Electron affinity and ionisation energy for sheets that contain tin

This data set lists the electron affinity and ionisation energy of 14 sheets that contain tin. All values were calculated with PBEsol in GPAW 26.7.0. The calculations use structures previously relaxed with a different method, PBE.

```
crystal,electron affinity (eV),ionisation energy (eV)
SnSeS,5.3,6.226
SnPbO2,2.0,4.430
HfSiGeSnTe8,4.5,4.566
Sn3Te4Se2,5.2,5.268
Sc2SnTe4,4.6,5.198
GeSn2Sb6Te12,4.2,4.816
Ge6Sn2Se5S3,3.8,4.815
Ge2SnSb6Te12,4.1,4.778
ZrSnS4,6.4,6.574
HfSnSeS3,6.3,6.437
PtSnSe3S,4.7,5.514
CdSn2PbCl8,4.2,6.875
CdSnO2,3.1,4.566
MgSnO2,2.9,5.096
```

As a rule, though not without exception, a larger electron affinity is accompanied by a higher ionisation energy in this set. The trend does not hold for HfSiGeSnTe8 and MgSnO2. Although HfSiGeSnTe8 has the larger electron affinity of the two (4.5 eV versus 2.9 eV), its ionisation energy of 4.566 eV is lower than that of MgSnO2 (5.096 eV).